### Computed surface energy, density of states near the Fermi level and band gap across films with (11-20) faces

Here are 9 films with (11-20) faces with their surface energy, density of states near the Fermi level and band gap. Every value was computed with PBE, and the runs were done in VASP.

| crystal | crystal structure | film | surface energy (J/m²) | DOS within 0.2 eV of the Fermi level (states/eV per atom) | band gap (eV) |
|---|---|---|---|---|---|
| TiTa2NbC4(11-20) | R3m | 6.3 Å | 3.29 | 0.454 | 0.0 |
| LiSiGe(11-20) | R3m | 5.8 Å | 0.71 | 0.267 | 0.0 |
| CoNiPt2Si2(11-20) | R3m | 5.8 Å | 1.82 | 0.830 | 0.0 |
| Ti(11-20) | P6/mmm | 4.6 Å | 1.92 | 2.306 | 0.0 |
| ZnCuSe2(11-20) | R3m | 4.0 Å | 0.30 | 0.915 | 0.0 |
| AlCo(11-20) | R-3m | 5.4 Å | 1.81 | 0.993 | 0.0 |
| NaCu4Sb2(11-20) | R-3m | 6.4 Å | 0.60 | 0.362 | 0.0 |
| MoN(11-20) | P6_3/mmc | 7.2 Å | 2.27 | 0.615 | 0.0 |
| CoPd(11-20) | R-3m | 4.0 Å | 1.75 | 1.637 | 0.0 |

There is no clear link between the surface energy and the density of states near the Fermi level in these results. Among these crystals, TiTa2NbC4(11-20) has the highest surface energy, at 3.29 J/m², while ZnCuSe2(11-20) has the lowest surface energy, at 0.30 J/m².